Values of maximum atomic spin moment and density of states near the Fermi level for point defects in crystals that contain chromium

Values of maximum atomic spin moment and density of states near the Fermi level are given for 11 point defects in crystals that contain chromium. They were obtained from PBE calculations run in SIESTA 5.4.2.

```
crystal    crystal structure                                                   defect  max. spin moment of an atom (μB)  DOS within 0.4 eV of the Fermi level (states/eV per atom)
TiCrO4                  Cmmm                               In-doped, cell of 24 atoms                              1.84                                                      0.320
Hf2CrN3                P-3m1                                                 12.5% Zr                              2.10                                                      0.323
Ti2CrN3                P-3m1                                                  12.5% W                              2.51                                                      0.404
BaCr2As2              I4/mmm                               Sr-doped, cell of 25 atoms                              2.62                                                      0.633
CrSb2                 I4/mcm                             Sb vacancy, cell of 23 atoms                              2.76                                                      0.706
Cr2HgS4               spinel                             Cr vacancy, cell of 27 atoms                              2.90                                                      0.286
LaCrSb3                 Pbcm                                                  12.5% V                              2.97                                                      0.537
LiCrRu2              Heusler                               Mn-doped, cell of 32 atoms                              3.00                                                      0.760
CrCoS2Br2                  –  Br-on-S antisite (site 2 of 2), sheet, cell of 36 atoms                              3.02                                                      0.364
Cr2Se3                   R-3               Cr vacancy (site 1 of 3), cell of 29 atoms                              3.13                                                      0.373
Cr2FeS4               spinel                             Fe vacancy, cell of 27 atoms                              3.39                                                      0.403
```

The maximum atomic spin moment is largest for the Fe vacancy in Cr2FeS4 and smallest for In-doped TiCrO4, at 3.39 μB and 1.84 μB respectively. No clear relation between density of states near the Fermi level and maximum atomic spin moment appears in this table. Ti2CrN3 with 12.5% W and the Fe vacancy in Cr2FeS4 have almost the same density of states near the Fermi level (0.404 states/eV per atom and 0.403 states/eV per atom) but clearly different maximum atomic spin moment (2.51 μB and 3.39 μB). Within the table, the 3 crystals that contain sulfur show a mean maximum atomic spin moment of 3.10 μB, compared with 2.62 μB for those that do not.